For 7 crystals of space group Pmmm, the densities of states near the Fermi level were computed with WC using FLEUR, and the results are given in the table. The crystal structures were relaxed beforehand with LDA. No calculation is involved in the mean atomic mass, which is obtained from the formula of each crystal.

| crystal | DOS within 0.2 eV of the Fermi level (states/eV per atom) | mean atomic mass (u) |
|---|---|---|
| Hf2TiAlC4 | 0.320 | 60.0 |
| LiCdAu2Pt4 | 0.496 | 161.7 |
| TiMoSi2 | 0.511 | 50.0 |
| TiTaSi2 | 0.526 | 71.2 |
| Ti3TaSi4 | 0.558 | 54.6 |
| TiNbSi2 | 0.572 | 49.2 |
| TiVSi2 | 0.674 | 38.7 |

At 0.674 states/eV per atom, TiVSi2 has the highest density of states near the Fermi level in the table, and Hf2TiAlC4, at 0.320 states/eV per atom, has the lowest. There is a general tendency for the mean atomic mass to be lower when the density of states near the Fermi level is higher. The tendency does not hold for LiCdAu2Pt4 and Hf2TiAlC4: LiCdAu2Pt4 has the higher density of states near the Fermi level of the two, 0.496 states/eV per atom against 0.320 states/eV per atom, but its mean atomic mass, 161.7 u, is higher than that of Hf2TiAlC4, 60.0 u. For the series TiVSi2 0.674 states/eV per atom, TiNbSi2 0.572 states/eV per atom, TiTaSi2 0.526 states/eV per atom, whose members differ only in one element taken from successive periods of the same group, the density of states near the Fermi level decreases at every step.